Crystals of two elements: elastic constant C12 and volume per atom

Below, elastic constant C12 and volume per atom for 14 crystals of two elements. All of it was calculated in SevenNet 0.13.0 at the SevenNet-0 level.

| crystal | structure | C12 (GPa) | volume per atom (Å³) |
|---|---|---|---|
| TiO2 | fluorite | 112.85 | 9.350 |
| CsCl | rock salt | 6.39 | 42.771 |
| K2O | antifluorite | 3.81 | 22.573 |
| MnPd | P4/mmm | 122.63 | 15.284 |
| Hf2P | P-62m | 116.60 | 18.032 |
| ThGd | CsCl type | 45.75 | 31.863 |
| Ag3W | Cu3Au type | 101.34 | 17.607 |
| Ag5Au4 | I4/mmm | 96.20 | 18.067 |
| VN | rock salt | 190.83 | 8.781 |
| CuMo3 | R-3m | 278.12 | 14.950 |
| FeNi2 | I4/mmm | 59.97 | 10.727 |
| TiNi3 | Cu3Au type | 171.39 | 11.732 |
| PdTe | NiAs type | 93.72 | 22.244 |
| YIn3 | Cu3Au type | 46.88 | 25.219 |

A higher elastic constant C12 usually comes with a smaller volume per atom here, with some exceptions. Compare Hf2P and FeNi2. The elastic constant C12 of Hf2P is higher (116.60 GPa against 59.97 GPa), but its volume per atom is larger (18.032 Å³ against 10.727 Å³). CuMo3 has the highest elastic constant C12 in the table, 278.12 GPa, while K2O has the lowest, 3.81 GPa.